Table of lattice parameter c, density of states near the Fermi level, lattice parameter b and mean nearest-neighbour distance for 7 crystals of space group Immm that contain carbon. The calculations were done in VASP 6.6.1 with LDA.

```
crystal	c (Å)	DOS within 0.2 eV of the Fermi level (states/eV per atom)	b (Å)	mean nearest-neighbour distance (Å)
Sc3CoC4	11.74	0.4	4.26	1.847
Ti2VC3	8.94	0.3	4.21	2.092
Ti2TaC3	9.17	0.3	4.33	2.148
HfTi2C3	9.28	0.1	4.39	2.160
ZrTi2C3	9.33	0.2	4.42	2.164
TaNb2CN2	9.31	0.4	4.38	2.171
TaNb2C3	9.40	0.3	4.43	2.208
```

In most cases the crystal with the larger mean nearest-neighbour distance also has the larger lattice parameter b. Not every pair follows it. For Ti2VC3 the mean nearest-neighbour distance is 2.092 Å and for Sc3CoC4 it is 1.847 Å, but the lattice parameter b of Ti2VC3 (4.21 Å) is smaller than that of Sc3CoC4 (4.26 Å).